For this part of the report we calculated the band gaps of 14 crystals of space group P-6m2 using G0W0@PBE in VASP 6.6.1, and the results are collected in the table. For the crystal structures we relied on a previous relaxation done with r2SCAN. Only the mean atomic mass is not a calculated result here. It follows from the formula alone.

\begin{tabular}{lrr}
\hline
crystal & band gap (eV) & mean atomic mass (u) \\
\hline
HfSiO4 & 7.04 & 45 \\
NaZnCO3F & 4.54 & 24 \\
KCdCO3F & 4.14 & 33 \\
KZnCO3F & 3.60 & 26 \\
CsCdCO3F & 3.32 & 46 \\
RbZnCO3F & 3.05 & 33 \\
InAlN2 & 1.60 & 42 \\
Sc2BeP2S & 1.36 & 32 \\
La2BeSb2Te & 1.21 & 110 \\
Y2Te2O & 1.19 & 90 \\
SiGe & 0.86 & 50 \\
SiSn & 0.51 & 73 \\
ZrHfN2 & 0.00 & 74 \\
ZrMoN2 & 0.00 & 54 \\
\hline
\end{tabular}

We can follow a single element down its group in NaZnCO3F 4.54 eV, KZnCO3F 3.60 eV, RbZnCO3F 3.05 eV. The band gap decreases at each step. When we compare the mean atomic mass with the band gap, we see that a higher mean atomic mass usually comes with a smaller band gap. HfSiO4 and Sc2BeP2S depart from this pattern. The mean atomic mass is higher for HfSiO4 (45 u) than for Sc2BeP2S (32 u), yet the band gap of HfSiO4, at 7.04 eV, is larger than the 1.36 eV found for Sc2BeP2S. La2BeSb2Te and ZrMoN2 also break the pattern: La2BeSb2Te has the higher mean atomic mass (110 u against 54 u), yet its band gap of 1.21 eV is larger than the 0.00 eV of ZrMoN2. The 7 crystals that contain oxygen have a mean band gap of 3.84 eV, compared with 0.79 eV for the others.